I ran PET-OMAD-S calculations in UPET for 18 crystals of space group P4/mmm that contain nitrogen. The table gives their density and formation energy. The mean atomic mass column comes straight from the formula, not from any calculation.

| crystal | mean atomic mass (u) | density (g/cm³) | formation energy (eV/atom) |
|---|---|---|---|
| YAl5N6 | 25.7 | 4.430 | −1.24 |
| CaMg2PN | 26.7 | 2.714 | −0.88 |
| YScAl2N4 | 30.5 | 4.630 | −1.34 |
| TiVCN | 31.2 | 5.694 | −1.13 |
| V2CN | 32.0 | 6.187 | −0.87 |
| AlMoN2 | 37.7 | 6.723 | −0.63 |
| TiNbCN | 41.7 | 6.766 | −1.18 |
| TiNbN2 | 42.2 | 7.028 | −1.56 |
| InAlN2 | 42.5 | 6.590 | −0.35 |
| VMoN2 | 43.7 | 7.857 | −0.69 |
| MgZr2BrN3 | 47.0 | 5.534 | −1.48 |
| YMo4N5 | 54.3 | 5.096 | −0.20 |
| Zr2SN | 57.1 | 6.497 | −1.48 |
| TiTaCN | 63.7 | 10.358 | −1.28 |
| ZrHfN2 | 74.4 | 10.686 | −1.96 |
| TaNbN2 | 75.5 | 11.957 | −1.14 |
| LuInN2 | 79.5 | 10.379 | −0.71 |
| Hf2SN | 100.8 | 11.899 | −1.31 |

I see no clear relation between mean atomic mass and formation energy in this table. The mean atomic mass hardly differs between TiNbN2 and InAlN2 (42.2 u and 42.5 u). The formation energy does: −1.56 eV/atom for TiNbN2, −0.35 eV/atom for InAlN2. In the series TiVCN −1.13 eV/atom, TiNbCN −1.18 eV/atom, TiTaCN −1.28 eV/atom, one element moves down its group. Each step lowers the formation energy. Not all of these crystals are known to be makeable. Calculations of this kind cannot settle that. Some exist only on paper.